**A comparison of density of states near the Fermi level, phonon-limited resistivity at 300 K, density and lattice parameter a in crystals of the Cu3Au type**

The table gives calculated values of the density of states near the Fermi level, phonon-limited resistivity at 300 K, density and lattice parameter a for 6 crystals of the Cu3Au type. The calculations were done in ABINIT 10.8.3 with PBEsol.

\begin{tabular}{lrrrr}
\hline
crystal & DOS within 0.2 eV of the Fermi level (states/eV per atom) & resistivity from phonons at 300 K (μΩ cm) & density (g/cm³) & a (Å) \\
\hline
Zr3Al & 0.721 & 33.8 & 6.149 & 4.33 \\
LaIn3 & 0.494 & 15.5 & 7.711 & 4.70 \\
ScIn3 & 0.491 & 14.4 & 7.307 & 4.46 \\
YIn3 & 0.442 & 12.4 & 7.553 & 4.57 \\
LuAl3 & 0.314 & 7.4 & 5.991 & 4.14 \\
ScAl3 & 0.328 & 6.3 & 3.100 & 4.07 \\
\hline
\end{tabular}

Ordering the table by lattice parameter a and ordering it by density give the same sequence of crystals, with no exception. The density ranges from 3.100 g/cm³ for ScAl3 up to 7.711 g/cm³ for LaIn3.

The series ScIn3 7.307 g/cm³, YIn3 7.553 g/cm³, LaIn3 7.711 g/cm³ changes only one element, which moves down a group of the periodic table. The density increases at each step. The mean density is 7.524 g/cm³ for the 3 crystals that contain indium and 5.080 g/cm³ for the others.